### Crystals of space group P4/mmm, calculated band gaps

Listed are 12 crystals of space group P4/mmm with their band gaps, as calculated with PBE in CP2K 2026.2. The calculations use structures relaxed with r2SCAN. The mean atomic mass is not a calculated result but follows from the formula.

<table>
<tr><th>crystal</th><th>mean atomic mass (u)</th><th>band gap (eV)</th></tr>
<tr><td>Sr2TiSnO6</td><td>43.78</td><td>2.9</td></tr>
<tr><td>Sr3HfTi2O9</td><td>45.41</td><td>1.8</td></tr>
<tr><td>SrHfTi2O6</td><td>45.78</td><td>0.0</td></tr>
<tr><td>Ba2TaAsO6</td><td>62.65</td><td>0.0</td></tr>
<tr><td>Ba2ZrPbO6</td><td>66.91</td><td>0.5</td></tr>
<tr><td>Cd2TeS</td><td>96.12</td><td>0.0</td></tr>
<tr><td>Ca2ScNbO6</td><td>31.40</td><td>1.4</td></tr>
<tr><td>BaHf2SnO6</td><td>70.90</td><td>2.8</td></tr>
<tr><td>Ba2NbInO6</td><td>57.84</td><td>0.2</td></tr>
<tr><td>Sr2TiNbO6</td><td>41.20</td><td>0.0</td></tr>
<tr><td>Ba3HfNb2O9</td><td>61.35</td><td>0.0</td></tr>
<tr><td>BaHfAl2O6</td><td>46.58</td><td>2.1</td></tr>
</table>

The mean atomic mass varies without clear regard to the band gap.